**Mean nearest-neighbour distance, band gap and formation energy of crystals of four elements from calculation**

We calculated the mean nearest-neighbour distance, band gap and formation energy of 8 crystals of four elements with PBE as implemented in Quantum ESPRESSO 7.5, and the table that follows reports the values obtained. No calculation was needed for the mean atomic mass, which is obtained directly from the chemical formula. Measured band gaps are usually larger than those calculated with PBE.

| crystal | structure | mean nearest-neighbour distance (Å) | band gap (eV) | mean atomic mass (u) | formation energy (eV/atom) |
|---|---|---|---|---|---|
| K2NaNb3O9 | P3m1 | 2.0553 | 2.44 | 34.9 | -2.504 |
| ZrHfNb2O8 | Pm | 2.0559 | 0.00 | 48.6 | -2.938 |
| Sc3GaIn2N6 | P31m | 2.0661 | 1.52 | 43.2 | -0.868 |
| Ca2TiNbO6 | P4/mmm | 2.1095 | 0.00 | 31.7 | -2.932 |
| TaNbWC3 | P-62c | 2.1316 | 0.00 | 82.3 | -0.049 |
| Al3Ga2Sb2As3 | Cm | 2.5293 | 0.46 | 68.9 | -0.301 |
| CoCu2AuSn4 | P3m1 | 2.6274 | 0.00 | 107.2 | -0.057 |
| In5SbAs2P2 | R3m | 2.6439 | 0.00 | 90.8 | -0.181 |

The mean nearest-neighbour distance and the mean atomic mass broadly rise together: crystals whose mean nearest-neighbour distance is larger usually also have a higher mean atomic mass. Not all crystals follow the trend, as Ca2TiNbO6 and ZrHfNb2O8 show. The mean nearest-neighbour distance is larger for Ca2TiNbO6 (2.1095 Å versus 2.0559 Å), but the mean atomic mass of Ca2TiNbO6, 31.7 u, is lower than that of ZrHfNb2O8, 48.6 u.

For Ca2TiNbO6 the mean nearest-neighbour distance is 2.1095 Å and for TaNbWC3 it is 2.1316 Å, so the two hardly differ, yet the mean atomic mass amounts to 31.7 u in the first case and 82.3 u in the second. The calculated mean nearest-neighbour distance reaches its largest value for In5SbAs2P2, namely 2.6439 Å, and its smallest for K2NaNb3O9, namely 2.0553 Å.